## Calculated values of distance to the site's neighbours and change in volume per atom for a set of point defects in crystals that contain arsenic

For this table we calculated the distance to the site's neighbours and change in volume per atom of 13 point defects in crystals that contain arsenic, using PET-OMAD-S as implemented in UPET.

| crystal | crystal structure | defect | mean distance to neighbours (Å) | change in volume (%) |
|---|---|---|---|---|
| Zn2Ge2As3P | C2 | Bi-doped, cell of 32 atoms | 2.70 | 2.6 |
| LaAs | rock salt | 12.5% Sn | 3.18 | 2.3 |
| Ga2CuAsSe2 | I-4m2 | Sn-doped, cell of 54 atoms | 2.51 | 1.1 |
| Zn2Ni2SbAs | P4mm | Si-doped, cell of 24 atoms | 2.42 | 0.7 |
| LiAg2AsO4 | I-42m | Cd-doped, cell of 32 atoms | 2.26 | 0.7 |
| Al3SbAs2 | Imm2 | Ge-doped, cell of 30 atoms | 2.53 | 0.1 |
| Ga3As2P | P6_3mc | Zn-doped, cell of 36 atoms | 2.41 | -0.1 |
| ZrAs2 | Pnma | 6.25% Ge | 2.84 | -0.2 |
| In5As4P | R3m | S-doped, cell of 30 atoms | 2.65 | -0.3 |
| NiAs | Cmc2_1 | Zn-doped, cell of 36 atoms | 2.53 | -0.4 |
| GaAs | Pa-3 | Si-doped, cell of 32 atoms | 2.41 | -0.6 |
| Ba7Ga4As9 | Pmmn | La-doped, cell of 40 atoms | 3.20 | -0.8 |
| InAs | zinc blende | Ge-doped, cell of 32 atoms | 2.49 | -1.0 |

The largest distance to the site's neighbours in this set belongs to La-doped Ba7Ga4As9 (3.20 Å). The smallest belongs to Cd-doped LiAg2AsO4 (2.26 Å). Knowing the distance to the site's neighbours of a crystal here tells you little about its change in volume per atom.